Listed below are 9 crystals of three elements and their degree of spin polarisation near the Fermi level, Fermi velocity, maximum atomic spin moment and density of states near the Fermi level, each computed in FLEUR with PBEsol.

| crystal | structure | degree of spin polarisation (%) | mean Fermi velocity (×10⁵ m/s) | max. spin moment of an atom (μB) | DOS within 0.2 eV of the Fermi level (states/eV per atom) |
|---|---|---|---|---|---|
| Co2RhW | P4/mmm | 0.8 | 2.6 | 0.16 | 0.81 |
| Ag2PtIr | P4/mmm | 3.5 | 3.6 | 0.29 | 1.17 |
| Mn2BiAs | P-6m2 | 9.6 | 4.0 | 2.92 | 0.55 |
| InFeMo | I4mm | 16.7 | 2.7 | 1.19 | 0.86 |
| InCo2Ge | Heusler | 17.2 | 4.5 | 0.69 | 0.45 |
| NbCrC2 | P4/mmm | 39.9 | 3.2 | 1.69 | 0.64 |
| VNiP | half-Heusler | 56.9 | 1.8 | 1.33 | 0.88 |
| FeNiPt2 | P2/m | 59.4 | 3.4 | 2.99 | 0.94 |
| CoNiPt2 | R-3m | 60.1 | 3.6 | 1.92 | 1.13 |

When the crystals are compared in pairs, the one with the larger maximum atomic spin moment usually also has the higher degree of spin polarisation near the Fermi level. Compare Mn2BiAs and VNiP: the maximum atomic spin moment is larger for Mn2BiAs (2.92 μB against 1.33 μB), whereas the degree of spin polarisation near the Fermi level of Mn2BiAs is lower (9.6 % against 56.9 %). This does not follow the tendency. The lowest degree of spin polarisation near the Fermi level was calculated for Co2RhW, 0.8 %, whereas CoNiPt2 reaches the highest degree of spin polarisation near the Fermi level in the set, 60.1 %.